**Table of density and effective hole mass for crystals that contain fluorine**

For 17 crystals that contain fluorine, the density and effective hole mass were calculated in CP2K 2026.2 with LDA, and the table collects the results. The mean atomic mass was derived from the formula rather than computed.

| crystal | mean atomic mass (u) | density (g/cm³) | hole mass (mₑ) |
|---|---|---|---|
| MgSiF6 (P4/mmm) | 21 | 2.68 | 2.370 |
| Na2CdCl2F2 (P4/mmm) | 38 | 2.87 | 0.893 |
| CaF2 (fluorite) | 26 | 3.35 | 1.815 |
| NaBrF (I4/mmm) | 41 | 3.74 | 1.038 |
| Sc4N3F3 (C2) | 28 | 3.79 | 2.296 |
| ZnCd2Br4F2 (Pmmm) | 72 | 4.36 | 1.011 |
| Zn3Br4F2 (I4/mmm) | 62 | 4.44 | 1.131 |
| Zn2CdBr4F2 (I4/mmm) | 67 | 4.73 | 0.820 |
| La2SeCl2F2 (R-3m) | 67 | 5.18 | 0.869 |
| SnF4 (I4/mmm) | 39 | 5.30 | 2.994 |
| La2I3F3 (Amm2) | 89 | 5.35 | 0.885 |
| Sn2OF2 (C2/m) | 58 | 5.64 | 0.639 |
| InF (rock salt) | 67 | 5.83 | 0.135 |
| Ga4N3F3 (C2) | 38 | 5.95 | 1.132 |
| Cs2CdPbF6 (R-3m) | 70 | 6.14 | 1.524 |
| Pb2OF2 (C2/m) | 94 | 8.39 | 0.677 |
| TlF (rock salt) | 112 | 9.25 | 0.373 |

A higher mean atomic mass tended to go with a higher density. ZnCd2Br4F2 and Ga4N3F3 went against this. ZnCd2Br4F2 had the higher mean atomic mass, 72 u against 38 u, but its density, 4.36 g/cm³, was lower than the 5.95 g/cm³ of Ga4N3F3. With a volume per atom of 27.4 Å³ against 10.5 Å³, ZnCd2Br4F2 ended up less dense than Ga4N3F3 despite its heavier atoms. For density, the extremes were TlF at 9.25 g/cm³ and MgSiF6 at 2.68 g/cm³.